# Elastic constant C13 and shear modulus of crystals of space group P-6

Using PET-MAD-S 1.6 in UPET, elastic constant C13 and shear modulus were calculated for 13 crystals of space group P-6, and the table gives the results.

| crystal | C13 (GPa) | shear modulus (GPa) |
|---|---|---|
| Ta2NbV3N6 | 137 | 192 |
| TaMoC2 | 133 | 136 |
| Hf3Ru3As2P | 126 | 86 |
| Ge3Sn3N8 | 49 | 54 |
| SrZrZn6Ge3 | 50 | 44 |
| Pd6Si2Ge | 150 | 42 |
| Pd6SiGe2 | 144 | 36 |
| Ca3Ag3BiP2 | 35 | 35 |
| Ge3Sn3P6N2 | 22 | 28 |
| Ge3Sn3P8 | 17 | 21 |
| La2Br3F3 | 42 | 18 |
| La2Br3Cl3 | 29 | 17 |
| La2I3Br3 | 26 | 14 |

Of the crystals in the table, Pd6Si2Ge has the highest elastic constant C13, 150 GPa, and Ge3Sn3P8 the lowest elastic constant C13, 17 GPa. The elastic constant C13 and the shear modulus tend to rise together: a crystal whose elastic constant C13 is higher usually has a higher shear modulus. Against the trend, the shear modulus of Pd6Si2Ge (42 GPa) is lower than that of TaMoC2 (136 GPa), even though the elastic constant C13 of Pd6Si2Ge is higher, 150 GPa against 133 GPa. The 3 crystals that contain tin have a mean elastic constant C13 of 29 GPa, the others one of 87 GPa.